Surface energy, net spin moment per atom and work function, calculated for films that contain platinum

The table lists the surface energy, net spin moment per atom and work function of 14 films that contain platinum, calculated with PBE in VASP.

```
crystal,crystal structure,film,surface energy (J/m²),net moment per atom (μB),work function (eV)
PtRuO4(100),Cmmm,9.7 Å,1.095,0.0,6.24
Ni2PdPt(110),Pmmm,4.3 Å,1.602,0.6,5.22
CoNiPt2(110),Pmmm,6.5 Å,1.688,0.9,5.22
Ni3Pt(110),C2/m,8.8 Å,2.086,0.6,5.05
Co2Pt3Rh(101),P4/mmm,7.9 Å,2.007,1.0,4.92
Ni3Pt2(001),C2/m,4.2 Å,2.085,0.7,4.91
Fe2PdPt(110),Pmmm,6.6 Å,1.679,1.7,4.86
CoPt(11-20),R-3m,8.1 Å,1.985,1.2,4.85
Fe3Co2Pt(110),P4/mmm,7.8 Å,2.216,2.1,4.83
MnFeCoPt(110),P4mm,6.1 Å,1.851,2.2,4.78
CoNiPt(100),Imm2,5.3 Å,2.089,1.1,4.75
Fe3Ni2Pt(100),Cmmm,3.7 Å,2.176,1.8,4.68
FeNiPt(11-20),P3m1,6.7 Å,1.935,1.3,4.63
Fe2NiPt(010),C2/m,4.0 Å,2.007,1.8,4.60
```

The work function and the net spin moment per atom broadly run in opposite directions: crystals with a larger work function generally have a smaller net spin moment per atom. Fe3Co2Pt(110) and FeNiPt(11-20) run against this: Fe3Co2Pt(110) has the larger work function (4.83 eV against 4.63 eV), yet its net spin moment per atom is larger, 2.1 μB against 1.3 μB. MnFeCoPt(110) (4.78 eV) and CoNiPt(100) (4.75 eV) differ little in work function. Their net spin moment per atom, however, is 2.2 μB and 1.1 μB respectively.